Here we compare 15 single layers. For each one the table gives the band gap, ionisation energy and electron affinity. The values come from PBEsol calculations in GPAW 26.7.0 with local orbitals.

```
crystal,band gap (eV),ionisation energy (eV),electron affinity (eV)
Si3GeSn2P6,1.47,5.481,4.0
BiSbTeSe2,0.85,5.429,4.6
ZnSnCl6,3.04,7.665,4.6
HfSn3Se6S2,0.17,5.971,5.8
Bi2Se3,1.14,5.442,4.3
Bi3SbTe6,0.89,5.098,4.2
Ga3Te2S,1.71,5.086,3.4
ZnSiCl6,3.84,7.277,3.4
ZnPbCl6,1.74,7.717,6.0
Sb2Se3,0.77,5.011,4.2
NaNbCl6,2.20,7.512,5.3
ZnGeCl6,2.60,7.449,4.9
HfSn3Se2S6,0.44,6.307,5.9
WTe2,1.20,4.605,3.4
GeSb2Te4,0.76,4.723,4.0
```

As a rule, a higher ionisation energy comes with a larger electron affinity. The rule is a tendency, not a law. An exception is ZnSiCl6 against BiSbTeSe2: ZnSiCl6 has the higher ionisation energy of the two (7.277 eV against 5.429 eV), yet its electron affinity of 3.4 eV is smaller than that of BiSbTeSe2 (4.6 eV). ZnSnCl6 and HfSn3Se2S6 give one more counterexample. Here ZnSnCl6 has the higher ionisation energy: 7.665 eV versus 6.307 eV. But the electron affinity of ZnSnCl6 is 4.6 eV, and that value is smaller than the 5.9 eV of HfSn3Se2S6. The 5 crystals that contain tellurium have a mean electron affinity of 3.9 eV. The others have a mean of 4.8 eV. The ionisation energy of ZnSnCl6 is 7.665 eV. The ionisation energy of ZnPbCl6 is 7.717 eV, nearly the same. Yet the electron affinity is 4.6 eV for ZnSnCl6 and 6.0 eV for ZnPbCl6.